For 14 crystals that contain gold, the volume per atom, formation energy and density were calculated with PBE+D3(BJ), using VASP. The results are gathered in the table below.

```json
[
  {"crystal": "Au2Hg2O5", "structure": "P-3m1", "volume per atom (Å³)": 13.54, "formation energy (eV/atom)": 0.11, "density (g/cm³)": 11.925},
  {"crystal": "BaAu2", "structure": "P6/mmm", "volume per atom (Å³)": 27.32, "formation energy (eV/atom)": -0.68, "density (g/cm³)": 10.763},
  {"crystal": "CuAu3Sn2Sb2", "structure": "P2/m", "volume per atom (Å³)": 22.01, "formation energy (eV/atom)": -0.09, "density (g/cm³)": 10.709},
  {"crystal": "GaAuTeSe", "structure": "P-3m1", "volume per atom (Å³)": 24.58, "formation energy (eV/atom)": -0.11, "density (g/cm³)": 7.994},
  {"crystal": "AuBiAsI", "structure": "R3m", "volume per atom (Å³)": 33.51, "formation energy (eV/atom)": 0.01, "density (g/cm³)": 7.528},
  {"crystal": "GaAuSeS", "structure": "Cm", "volume per atom (Å³)": 21.38, "formation energy (eV/atom)": -0.12, "density (g/cm³)": 7.336},
  {"crystal": "Au2WS4", "structure": "P-42m", "volume per atom (Å³)": 24.01, "formation energy (eV/atom)": -0.21, "density (g/cm³)": 6.975},
  {"crystal": "AlAuSeS", "structure": "Pmm2", "volume per atom (Å³)": 20.64, "formation energy (eV/atom)": -0.30, "density (g/cm³)": 6.737},
  {"crystal": "AuSbBr2F2", "structure": "P4mm", "volume per atom (Å³)": 21.44, "formation energy (eV/atom)": -1.12, "density (g/cm³)": 6.669},
  {"crystal": "LiAgAu2I8", "structure": "P-1", "volume per atom (Å³)": 32.23, "formation energy (eV/atom)": -0.55, "density (g/cm³)": 6.542},
  {"crystal": "LiAuIBr", "structure": "P3m1", "volume per atom (Å³)": 27.70, "formation energy (eV/atom)": -0.76, "density (g/cm³)": 6.155},
  {"crystal": "LuAuCl4", "structure": "C2/m", "volume per atom (Å³)": 27.10, "formation energy (eV/atom)": -1.47, "density (g/cm³)": 5.247},
  {"crystal": "InAuCl4", "structure": "C2/m", "volume per atom (Å³)": 25.97, "formation energy (eV/atom)": -0.74, "density (g/cm³)": 4.833},
  {"crystal": "Ba2GaAuCl8", "structure": "P4mm", "volume per atom (Å³)": 27.09, "formation energy (eV/atom)": -1.59, "density (g/cm³)": 4.214}
]
```

The formation energy of Au2Hg2O5, 0.11 eV/atom, is the highest in the table, while that of Ba2GaAuCl8, −1.59 eV/atom, is the lowest. There is a tendency in the table for the density to be higher where the formation energy is higher.

An exception is GaAuSeS. Its formation energy (−0.12 eV/atom) is higher than that of BaAu2 (−0.68 eV/atom), while its density (7.336 g/cm³) is lower than that of BaAu2 (10.763 g/cm³). The 3 crystals that contain chlorine have a mean formation energy of −1.27 eV/atom, while the others average −0.35 eV/atom.